# Computed volume per atom and density for a set of crystals that contain selenium

Here we look at 16 crystals that contain selenium. Their volume per atom and density, as listed below, are results of calculations with CHGNet 0.3.0, performed in the chgnet package. The mean atomic mass is included for comparison. It is fixed by the formula and is not a computed result.

```
crystal   structure  volume per atom (Å³)  mean atomic mass (u)  density (g/cm³)
Cd2TeSe       P-4m2                  33.0                 107.8            5.430
Mg3TeSeS       P3m1                  27.8                  51.9            3.100
Lu2SeO2       P-3m1                  16.5                  92.2            9.302
Sc2SeC         R-3m                  16.7                  45.2            4.495
CdHgTeSe        R3m                  33.2                 129.9            6.493
Zn4Se3S       Pm-3m                  18.5                  66.3            5.948
Mg2SeS         P3m1                  25.1                  39.9            2.637
NaCrSeS         R3m                  19.7                  46.5            3.915
ZnCd3Se4      P-43m                  28.2                  89.8            5.292
Y2Se3         P-3m1                  26.6                  82.9            5.168
SrGa2Se4       Cccm                  28.4                  77.6            4.540
GeSe      rock salt                  22.7                  75.8            5.535
CdSeO4         Cmcm                  15.2                  42.6            4.661
Sr3CaSe4      Pm-3m                  30.4                  77.4            4.224
GaCuSe2       I-42d                  22.5                  72.8            5.364
SrIn2Se4       Cccm                  30.8                  90.4            4.879
```

Among these crystals, the density is highest for Lu2SeO2 and lowest for Mg2SeS, with values of 9.302 g/cm³ and 2.637 g/cm³ respectively. When we compare mean atomic mass and density, we find that the two tend to rise together: a higher mean atomic mass mostly goes with a higher density.

The trend does not hold for SrIn2Se4 and Zn4Se3S. Although the mean atomic mass of SrIn2Se4 is higher (90.4 u compared with 66.3 u), its density of 4.879 g/cm³ is lower than the 5.948 g/cm³ of Zn4Se3S. Density is mean atomic mass over volume per atom, and both quantities matter. The atoms of SrIn2Se4 are heavier than those of Zn4Se3S, but they also occupy more space, 30.8 Å³ against 18.5 Å³. This larger volume per atom is what makes SrIn2Se4 the less dense of the two. The 4 crystals that contain sulfur have a mean density of 3.900 g/cm³, while the others have a mean of 5.449 g/cm³. For Lu2SeO2 the mean atomic mass is 92.2 u and for SrIn2Se4 it is 90.4 u, almost the same value. The density, on the other hand, is 9.302 g/cm³ for Lu2SeO2 and 4.879 g/cm³ for SrIn2Se4.